For 6 films that contain indium, minimum direct gap and electron affinity were calculated with revPBE+D3(BJ) using SIESTA and are tabulated below. All calculations used structures relaxed earlier with PBE.

| crystal | crystal structure | film | minimum direct gap (eV) | electron affinity (eV) |
|---|---|---|---|---|
| InHO2(110) | Pmn2_1 | 13.6 Å | 1.413 | 4.907 |
| InN(10-10) | wurtzite | 12.4 Å | 0.348 | 4.567 |
| Ga2In3Sb4As(11-20) | R3m | 6.8 Å | 0.641 | 4.097 |
| In2SbP(11-20) | P3m1 | 6.7 Å | 1.161 | 3.989 |
| InCuSeS(010) | Cc | 4.0 Å | 1.552 | 3.653 |
| Al2In3Sb3As2(11-20) | R3m | 4.4 Å | 1.600 | 3.387 |

Where the electron affinity is larger, the minimum direct gap is mostly smaller. InHO2(110) is an exception: its electron affinity is larger than that of Ga2In3Sb4As(11-20) (4.907 eV against 4.097 eV), yet its minimum direct gap is larger (1.413 eV against 0.641 eV). Mean electron affinity: 3.824 eV for the 3 crystals that contain antimony, 4.376 eV for the rest.